**Volumes per atom across crystals that contain lanthanum**

Calculations with PBE in VASP supplied the volumes per atom for the 11 crystals that contain lanthanum listed here. The mean atomic mass in the table is not a result of the calculations. It follows directly from the chemical formula.

```
crystal	structure	volume per atom (Å³)	mean atomic mass (u)
La2Ta	P-6m2	28.17	152.92
La3In	Cu3Au type	32.61	132.89
La2Hf2O	P-3m1	23.47	130.16
LaZn2Re2	I4/mmm	18.53	128.42
La4O	I4/mmm	33.91	114.33
La2SbAs3	P-6m2	26.15	104.06
Sr4La	Im-3m	60.32	97.88
La3Si2Br	P6/mmm	36.20	92.13
LaNbO	P4/nmm	18.21	82.61
LaC	WC type	19.44	75.46
La2O3	P4/mmm	24.02	65.16
```

The mean atomic mass does not appear to follow the volume per atom in any recognisable way here. LaZn2Re2 and LaNbO have nearly the same volume per atom, 18.53 Å³ and 18.21 Å³, but clearly different mean atomic masses: 128.42 u and 82.61 u. The largest volume per atom in the table belongs to Sr4La (60.32 Å³), the smallest to LaNbO (18.21 Å³).